# Mean nearest-neighbour distance, shear modulus and longitudinal speed of sound for a set of crystals that contain tantalum

For 12 crystals that contain tantalum, the mean nearest-neighbour distance, shear modulus and longitudinal speed of sound were calculated with PBE, using the unnamed code. The values are given in the table below.

```
crystal	structure	mean nearest-neighbour distance (Å)	shear modulus (GPa)	longitudinal speed of sound (km/s)
TaAgO3	Cmcm	1.9704	12.39	3.51
LiTaO3	Cmcm	1.9149	21.86	4.25
LuYTa2O8	P2	1.9839	50.59	4.31
Sc2TaNbO8	C2	1.9430	54.00	6.06
TaNbP2O10	P4mm	1.6114	57.98	6.11
TaN	wurtzite	1.9774	71.07	5.27
TaN	rock salt	2.2084	106.63	5.61
Ta2AsP	Pc	2.5613	111.03	5.39
TaP	I4_1md	2.5321	125.12	5.80
Ta2VB6	R-3m	1.9640	213.35	7.62
TaNbN2	Pc	2.2204	242.22	7.52
Ta3NbN4	C2	2.2224	247.36	7.09
```

The lowest longitudinal speed of sound is obtained for TaAgO3, with 3.51 km/s, and the highest for Ta2VB6, with 7.62 km/s. For most entries, a higher longitudinal speed of sound is accompanied by a higher shear modulus. An exception is found in Sc2TaNbO8 and Ta2AsP: Sc2TaNbO8 has the higher longitudinal speed of sound of the two (6.06 km/s against 5.39 km/s), yet its shear modulus is lower than that of Ta2AsP (54.00 GPa against 111.03 GPa). Similarly, the tendency is not reproduced in the comparison of TaNbP2O10 with TaN (rock salt). Of the two, TaNbP2O10 has the higher longitudinal speed of sound (6.11 km/s, compared with 5.61 km/s for TaN (rock salt)), while its shear modulus (57.98 GPa) is lower than that of TaN (rock salt) (106.63 GPa). A mean longitudinal speed of sound of 4.85 km/s is found for the 5 crystals that contain oxygen, compared with 6.33 km/s for the rest.